Computed shear modulus and maximum zone-centre phonon frequency without LO shift of crystals that contain sulfur

This data set holds 12 crystals that contain sulfur with their shear modulus and maximum zone-centre phonon frequency without LO shift, all calculated with rVV10 using the unnamed code. Whether every crystal in this data set can be made was not shown by these calculations. Some are known only on paper.

| crystal | shear modulus (GPa) | max. phonon at Γ, no LO shift (cm⁻¹) |
|---|---|---|
| NiSbS3 (C2/m) | 13.5 | 273.15 |
| AgBP2S6 (C2) | 10.2 | 624.72 |
| TaSbS4 (P-6m2) | 18.6 | 370.37 |
| Bi2Sb2S3 (R-3m) | 21.6 | 232.12 |
| HfPtS4 (P2/m) | 22.6 | 332.19 |
| PdS2 (Pbca) | 23.2 | 436.85 |
| NbReMo2S8 (P-6m2) | 26.2 | 431.20 |
| SnS (Pnma) | 18.2 | 267.48 |
| Ga4TeSeS2 (P3m1) | 17.6 | 302.66 |
| NbSbS4 (P-6m2) | 15.6 | 356.40 |
| TiSnSeS3 (P3m1) | 20.1 | 343.16 |
| GeSnS2 (Pmn2_1) | 18.5 | 294.27 |

The maximum zone-centre phonon frequency without LO shift and the shear modulus showed no clear relation in this table. The highest shear modulus in the table belonged to NbReMo2S8 (26.2 GPa), the lowest to AgBP2S6 (10.2 GPa).